**Crystals of space group P-4m2: basal-plane lattice thermal conductivity at 300 K, density and mean nearest-neighbour distance**

We ran PET-OMat-S+D3(BJ) in UPET 0.3.1 on 7 crystals of space group P-4m2. What came out is the basal-plane lattice thermal conductivity at 300 K, density and mean nearest-neighbour distance you see in the table. One column doesn't come from the calculations: the mean atomic mass. You get that from the formula.

```
crystal  basal-plane lattice thermal conductivity at 300 K (W/(m K))  mean atomic mass (u)  density (g/cm³)  mean nearest-neighbour distance (Å)
Al2SbP                                                          35.0                  51.7              3.5                               2.4643
MgZnTe2                                                         10.7                  86.2              4.7                               2.6841
Ga2AsP                                                          37.0                  61.3              4.7                               2.3934
AlInAs2                                                         22.1                  72.9              4.8                               2.5121
GaAlSb2                                                         32.9                  85.1              4.9                               2.6598
ZnCdTe2                                                          5.7                 108.2              5.7                               2.6940
Ga2BiAs                                                          9.0                 105.8              6.4                               2.5660
```

Which crystal has the highest basal-plane lattice thermal conductivity at 300 K? That's Ga2AsP, at 37.0 W/(m K). The lowest belongs to ZnCdTe2, at 5.7 W/(m K). Now compare the basal-plane lattice thermal conductivity at 300 K with the mean atomic mass. A higher basal-plane lattice thermal conductivity at 300 K mostly comes with a lower mean atomic mass. Here's an exception. The basal-plane lattice thermal conductivity at 300 K of Ga2AsP, 37.0 W/(m K), is higher than the 35.0 W/(m K) of Al2SbP. Even so, the mean atomic mass of Ga2AsP is higher: 61.3 u, where Al2SbP has 51.7 u.